Crystals of the NiAs type: lattice parameter c and volume per atom

The table lists the lattice parameter c and volume per atom of 18 crystals of the NiAs type, as calculated with PET-MAD-S 1.6 in UPET.

| crystal | c (Å) | volume per atom (Å³) |
|---|---|---|
| NaBi | 5.65 | 30.4 |
| BiAs | 7.37 | 27.3 |
| InAs | 6.81 | 23.3 |
| AgSn | 5.57 | 23.2 |
| CdSe | 6.73 | 23.2 |
| PtBi | 5.53 | 23.1 |
| InP | 6.55 | 21.1 |
| PdSb | 5.66 | 20.8 |
| MgAu | 5.48 | 20.7 |
| BaO | 6.61 | 20.6 |
| PtSn | 5.48 | 20.3 |
| RhSn | 5.72 | 19.0 |
| HfP | 6.67 | 18.1 |
| TiAs | 5.97 | 17.7 |
| GaP | 6.05 | 17.0 |
| PdGe | 5.48 | 17.0 |
| AlP | 5.73 | 16.0 |
| WN | 5.79 | 10.0 |

The largest volume per atom in the table is found for NaBi (30.4 Å³), the smallest for WN (10.0 Å³). Sorting by the lattice parameter c does not bring the volume per atom into any recognisable order. Averaged over the 3 crystals that contain bismuth, the volume per atom is 26.9 Å³. Over the other crystals it is 19.2 Å³.